**Volume per atom, longitudinal speed of sound and transverse speed of sound of crystals that contain antimony**

The volume per atom, longitudinal speed of sound and transverse speed of sound below are computed values. We got them with PBE in VASP 6.6.1, for 6 crystals that contain antimony.

| crystal | volume per atom (Å³) | longitudinal speed of sound (km/s) | transverse speed of sound (km/s) |
|---|---|---|---|
| B6Sb3AsP2 (P31m) | 15.350 | 7.111 | 4.537 |
| B6Sb3As2P (P31m) | 15.750 | 6.843 | 4.370 |
| Al4SbAs2P (R3m) | 24.409 | 5.722 | 3.281 |
| Ga2SbP (P-4m2) | 25.189 | 4.669 | 2.748 |
| In4SbP3 (Amm2) | 28.826 | 4.223 | 2.336 |
| Al2GaIn2Sb5 (Imm2) | 32.534 | 3.910 | 2.235 |

- The volume per atom runs from 15.350 Å³ for B6Sb3AsP2 up to 32.534 Å³ for Al2GaIn2Sb5.
- The ranking by the volume per atom is the ranking by the transverse speed of sound turned upside down. No exceptions.
- There are 3 crystals here that contain arsenic. On average their volume per atom is 18.503 Å³, against 28.850 Å³ for the remaining ones.